### Computed volume per atom and density for crystals that contain titanium

For 10 crystals that contain titanium, we calculate the volume per atom and density with SevenNet-l3i5, running the calculations in SevenNet, and collect the results in the table below. The mean atomic mass does not come from the calculations. It follows directly from the chemical formula.

```
crystal	structure	volume per atom (Å³)	mean atomic mass (u)	density (g/cm³)
TiMnB	Fmmm	10.06	38	6.25
Ti3WC4	R-3m	10.27	47	7.59
Ti3SnO8	Cmmm	11.19	33	4.83
LuTiSeO6	P312	11.94	44	6.15
LaTiNO2	I2_12_12_1	12.52	47	6.18
CaTiN2	P-6m2	13.85	29	3.48
TiAl8NiCu2	P422	15.53	37	4.00
TiSi2O6	C222	16.02	22	2.30
TiGeO4	P321	20.29	31	2.52
Ti3Se4	P6_3/m	21.79	66	5.00
```

Ti3Se4 has the largest volume per atom in the table, 21.79 Å³, while TiMnB has the smallest, 10.06 Å³. Crystals with a larger volume per atom mostly have a lower density. The trend does not hold for Ti3Se4 and CaTiN2. The volume per atom of Ti3Se4 (21.79 Å³) exceeds that of CaTiN2 (13.85 Å³), while the density of Ti3Se4 (5.00 g/cm³) is higher than the 3.48 g/cm³ of CaTiN2. The larger volume per atom of Ti3Se4 would by itself lower its density, but its atoms weigh more on average: 66 u against 29 u for CaTiN2. Since density is mean atomic mass over volume per atom, the heavier atoms make Ti3Se4 the denser of the two.